This table contains 10 crystals of space group P3m1. Their density and volume per atom were not taken from experiment but calculated with PET-OMat-S in UPET. The column for the mean atomic mass is derived from the chemical formula of each crystal.

```
crystal     density (g/cm³)  mean atomic mass (u)  volume per atom (Å³)
SrAlSiH                3.12                 35.92                19.114
VSi3C4                 3.53                 22.91                10.784
Si3SnC2                3.95                 37.83                15.922
AlGa2In3P6             4.09                 58.06                23.595
InBAsP                 4.85                 57.88                19.803
GaBAs2                 5.14                 57.59                18.605
La5ScO9                6.21                 58.90                15.753
HgSn2Te2Se             7.16                128.70                29.841
ZrHfVN3                9.16                 60.45                10.964
TiW3CN3               13.16                 81.68                10.309
```

Of all entries, HgSn2Te2Se has the largest volume per atom, at 29.841 Å³, and TiW3CN3 the smallest, at 10.309 Å³. When the crystals are ordered by volume per atom, the values of the density show no clear trend.

Densities are derived by dividing the mean atomic mass by the volume per atom and multiplying by 1.6605, the mass being given in u, the volume in Å³ and the density in g/cm³. The volume per atom of VSi3C4 is 10.784 Å³ and that of ZrHfVN3 is 10.964 Å³, so the two are close in this respect. Their density, however, is 3.53 g/cm³ and 9.16 g/cm³ respectively.